# Calculated values of ionisation energy, electron affinity and band gap for films with (010) faces

Using GPAW 26.7.0, we computed the ionisation energy, electron affinity and band gap of 14 films with (010) faces at the HSE06@PBE level. The results are listed in the table. Structural relaxation had been carried out separately with PBEsol before the properties were computed.

| crystal | crystal structure | film | ionisation energy (eV) | electron affinity (eV) | band gap (eV) |
|---|---|---|---|---|---|
| Ga4SbAsP2(010) | Cm | 6.0 Å | 5.4 | 4.7 | 0.7 |
| MgCd3S4(010) | P2_1/m | 7.6 Å | 5.8 | 4.4 | 1.5 |
| SnS(010) | Pnma | 8.1 Å | 5.5 | 3.8 | 1.7 |
| GaAgTeSe(010) | Cc | 12.9 Å | 5.8 | 4.0 | 1.9 |
| AlIn2P3(010) | Imm2 | 12.2 Å | 5.7 | 3.8 | 1.9 |
| Cd3Se2S(010) | Imm2 | 12.7 Å | 6.3 | 4.3 | 2.1 |
| Pb2TeS(010) | C2/m | 4.4 Å | 5.1 | 3.1 | 2.1 |
| MgSiP2(010) | Pna2_1 | 12.1 Å | 6.1 | 3.7 | 2.4 |
| ZnBeTeS(010) | Cm | 5.8 Å | 6.2 | 3.8 | 2.5 |
| SrSnO2(010) | P2_1/m | 8.9 Å | 4.6 | 1.7 | 2.8 |
| MgZnCdO3(010) | Cm | 5.0 Å | 6.9 | 3.8 | 3.1 |
| Li2AlGaO4(010) | C2/m | 4.3 Å | 6.6 | 3.0 | 3.7 |
| ZnCl2(010) | Pna2_1 | 11.7 Å | 8.7 | 3.5 | 5.2 |
| Li4SiGeO6(010) | Cm | 14.2 Å | 7.4 | 1.4 | 6.0 |

- The largest band gap in the table belongs to Li4SiGeO6(010) (6.0 eV) and the smallest band gap to Ga4SbAsP2(010) (0.7 eV).
- A larger electron affinity is, for most of the crystals, accompanied by a smaller band gap.
- For MgZnCdO3(010) and Pb2TeS(010) the trend is reversed: MgZnCdO3(010) has the larger electron affinity of the two (3.8 eV against 3.1 eV), while its band gap is larger (3.1 eV against 2.1 eV).
- A further exception concerns Cd3Se2S(010) and SnS(010): Cd3Se2S(010) has the larger electron affinity (4.3 eV against 3.8 eV), yet its band gap of 2.1 eV is larger than the 1.7 eV found for SnS(010).
- For the 4 crystals that contain oxygen, we obtain a mean band gap of 3.9 eV, while the rest average 2.2 eV.